## Calculated net spin moment per atom and density of states near the Fermi level of films with (110) faces

Here we report calculated net spin moment per atom and density of states near the Fermi level for 12 films with (110) faces. All values come from r2SCAN calculations run in the unnamed plane-wave code. All structures were taken from an earlier relaxation with PBEsol.

| crystal | crystal structure | film | net moment per atom (μB) | DOS within 0.2 eV of the Fermi level (states/eV per atom) |
|---|---|---|---|---|
| Al2CoCu(110) | – | 10 Å, Al at the surface | 0.154 | 0.3 |
| NdB6(110) | Pm-3m | 5.8 Å | 0.530 | 0.4 |
| MnAl2Co(110) | – | 8 Å, Al at the surface | 0.938 | 0.5 |
| CoCu2(110) | I4/mmm | 6.9 Å | 0.605 | 0.6 |
| AlFe(110) | CsCl type | 8.3 Å | 1.077 | 0.6 |
| FeNi(110) | P4/mmm | 10.5 Å | 1.763 | 0.7 |
| Fe3Sn(110) | Fm-3m | 4.2 Å | 2.081 | 0.8 |
| La2Co3(110) | Cmce | 8.5 Å | 0.427 | 0.8 |
| Ti3Sn(110) | Fm-3m | 4.6 Å | 0.350 | 0.9 |
| CoNiPd2(110) | Pmm2 | 10.6 Å | 0.883 | 0.9 |
| FeCo2Ni3(110) | P4mm | 6.9 Å | 1.473 | 0.9 |
| NiPd(110) | P4/mmm | 5.6 Å | 0.637 | 1.2 |

The density of states near the Fermi level and the net spin moment per atom do not appear to be related in any systematic way here. The 4 crystals that contain iron have a mean net spin moment per atom of 1.599 μB, compared with 0.566 μB for the rest. At the top end of the net spin moment per atom values sits Fe3Sn(110) with 2.081 μB. At the bottom end is Al2CoCu(110) with 0.154 μB.